### Data for crystals of two elements: basal-plane Drude plasma energy and product of resistivity and mean free path

The following table contains calculated values of the basal-plane Drude plasma energy and product of resistivity and mean free path for 8 crystals of two elements. The calculations were carried out in SIESTA 5.4.2 with RPBE. Relaxation of the crystal structures had been carried out with PBEsol in advance. The mean atomic mass is included for reference. It is obtained from the formula, not from the calculations.

<table>
<tr><th>crystal</th><th>structure</th><th>mean atomic mass (u)</th><th>basal-plane Drude plasma energy (eV)</th><th>resistivity × mean free path (×10⁻¹⁶ Ω m²)</th></tr>
<tr><td>Li3Zn2</td><td>R-3m</td><td>30.3</td><td>7.34</td><td>10.2</td></tr>
<tr><td>Li3Ga2</td><td>R-3m</td><td>32.1</td><td>5.96</td><td>15.2</td></tr>
<tr><td>Li3In2</td><td>R-3m</td><td>50.1</td><td>5.81</td><td>16.8</td></tr>
<tr><td>MoC</td><td>WC type</td><td>54.0</td><td>4.43</td><td>16.2</td></tr>
<tr><td>WC</td><td>WC type</td><td>97.9</td><td>3.20</td><td>26.3</td></tr>
<tr><td>InAg2</td><td>R-3m</td><td>110.2</td><td>8.98</td><td>8.7</td></tr>
<tr><td>Ag2Bi</td><td>R-3m</td><td>141.6</td><td>7.73</td><td>11.9</td></tr>
<tr><td>AuPt</td><td>P4/mmm</td><td>196.0</td><td>7.18</td><td>7.8</td></tr>
</table>

Of the crystals listed, WC has the largest product of resistivity and mean free path, at 26.3 ×10⁻¹⁶ Ω m², and AuPt the smallest, at 7.8 ×10⁻¹⁶ Ω m². Crystals with a higher basal-plane Drude plasma energy mostly have a smaller product of resistivity and mean free path. This does not hold for Ag2Bi and AuPt. The basal-plane Drude plasma energy of Ag2Bi is higher (7.73 eV against 7.18 eV), but its product of resistivity and mean free path is larger (11.9 ×10⁻¹⁶ Ω m² against 7.8 ×10⁻¹⁶ Ω m²).